**Band gaps of crystals that contain oxygen**

We calculate the band gaps of 11 crystals that contain oxygen with PBEsol, running GPAW, and collect the results in this table. Unlike the other columns, the mean atomic mass follows from the formula rather than from the calculations.

| crystal | structure | band gap (eV) | mean atomic mass (u) |
|---|---|---|---|
| CaCO | I4mm | 0.000 | 22.70 |
| CdH2O2 | Cm | 1.567 | 29.28 |
| CsNaH2O2 | Pm | 2.564 | 31.65 |
| Ca2CuCl2O2 | I4/mmm | 0.000 | 35.23 |
| MgSnO3 | R3m | 1.159 | 38.20 |
| CaLaCo2O6 | Fm-3m | 0.000 | 39.28 |
| SnO2 | Pbca | 1.228 | 50.24 |
| Zr2SnPbO8 | Cmm2 | 1.444 | 53.03 |
| WO3 | P4/ncc | 0.930 | 57.96 |
| BaTaO3 | P6_3/mmc | 0.000 | 73.26 |
| Bi2O3 | P31c | 1.481 | 93.19 |

The mean atomic mass varies without any clear dependence on the band gap. Averaged over the 3 crystals that contain calcium, the band gap comes to 0.000 eV. The other crystals give a mean of 1.297 eV.